For 12 crystals that contain molybdenum, Fermi velocity and elastic constant C13 were calculated with HSE06 using the unnamed code. The results are given below.

| crystal | mean Fermi velocity (×10⁵ m/s) | C13 (GPa) |
|---|---|---|
| Rh2WMo (P4/mmm) | 8.58 | 200.9 |
| AlCu2Mo (P4/mmm) | 8.19 | 144.2 |
| NbWMo2 (P4/mmm) | 7.94 | 157.4 |
| NbVMo2 (P4/mmm) | 7.21 | 159.2 |
| RuMoGe (P-6m2) | 6.70 | 93.7 |
| Pt2WMo (P4/mmm) | 5.42 | 202.7 |
| Ti2AlMo (P4/mmm) | 4.87 | 94.9 |
| V3Mo (P4/mmm) | 4.82 | 231.2 |
| NbRuMo2 (P4/mmm) | 4.58 | 201.9 |
| InMo3 (P4/mmm) | 4.22 | 132.7 |
| WMoN2 (P3m1) | 4.09 | 271.2 |
| Cu2Mo (P6/mmm) | 3.86 | 102.0 |

- Of all entries, WMoN2 has the highest elastic constant C13, 271.2 GPa, and RuMoGe the lowest, 93.7 GPa.
- In this set of crystals, Fermi velocity shows no clear dependence on elastic constant C13.
- A close match in elastic constant C13 between Rh2WMo and NbRuMo2 (200.9 GPa, 201.9 GPa) is accompanied by a clear difference in Fermi velocity (8.58 ×10⁵ m/s, 4.58 ×10⁵ m/s).
- Averaged over the 4 crystals that contain tungsten, the elastic constant C13 is 208.1 GPa. Averaged over the rest, it is 145.0 GPa.